Below are 17 crystals that contain arsenic. For each, the effective hole mass and Debye temperature are given. The values come from PBE+D3(BJ) calculations in CP2K.

```
crystal,hole mass (mₑ),elastic Debye temperature (K)
Al4SbAs2P (Pm),0.356,383
Al4AsP3 (R3m),0.348,496
Al4AsP3 (P-43m),0.321,498
Al4AsP3 (Amm2),0.313,497
Al2AsP (R3m),0.287,454
Al3As2P (P3m1),0.276,431
Al4As3P (P-43m),0.266,420
AlAs (zinc blende),0.239,390
BAs (zinc blende),0.235,684
Al2SbAs (P3m1),0.233,324
AlBAs2 (P-4m2),0.223,483
AlBSbAs (R3m),0.220,413
Al3SbAs2 (I-4m2),0.213,342
Al2SbAs (P-4m2),0.193,326
Al4Sb3As (P-43m),0.181,307
GaBSbAs (R3m),0.144,380
AlGaSbAs (R3m),0.111,296
```

The Debye temperature is highest for BAs, 684 K, and lowest for AlGaSbAs, 296 K. As a rule, the Debye temperature is higher where the effective hole mass is larger. The rule is not strict. An exception: Al4SbAs2P has a larger effective hole mass than BAs (0.356 mₑ against 0.235 mₑ). Its Debye temperature is lower all the same (383 K against 684 K). Split the table. The 8 crystals that contain antimony average 346 K in Debye temperature. The others average 484 K.